Using SevenNet 0.13.0 at the SevenNet-l3i5 level, the bulk modulus, maximum zone-centre phonon frequency without LO shift and mean nearest-neighbour distance were worked out for 7 crystals that contain calcium, as the table shows.

| crystal | bulk modulus (GPa) | max. phonon at Γ, no LO shift (cm⁻¹) | mean nearest-neighbour distance (Å) |
|---|---|---|---|
| Ca3In2 (P4/mbm) | 30.3 | 156.9 | 3.33 |
| CaCdF4 (C2/m) | 87.6 | 356.8 | 2.38 |
| Ca4ZrO6 (R-3c) | 85.5 | 652.6 | 2.20 |
| Na3CaYSe4 (P-43m) | 31.6 | 240.9 | 2.82 |
| RbKCa2F6 (Fm-3m) | 46.0 | 454.3 | 2.44 |
| CaSc2TiO6 (R3) | 154.9 | 648.0 | 2.03 |
| CaTaNb2O6 (Amm2) | 135.4 | 644.2 | 2.07 |

At one end of the range was CaSc2TiO6, with a bulk modulus of 154.9 GPa. At the other was Ca3In2, with 30.3 GPa. The mean nearest-neighbour distance and the bulk modulus tended to move in opposite directions in this table.

Not every pair followed this tendency. CaCdF4 had the larger mean nearest-neighbour distance (2.38 Å against 2.20 Å for Ca4ZrO6), yet its bulk modulus was higher: 87.6 GPa against 85.5 GPa. Averaged over the 3 crystals that contain oxygen, the bulk modulus came to 125.3 GPa. For the others it was 48.9 GPa.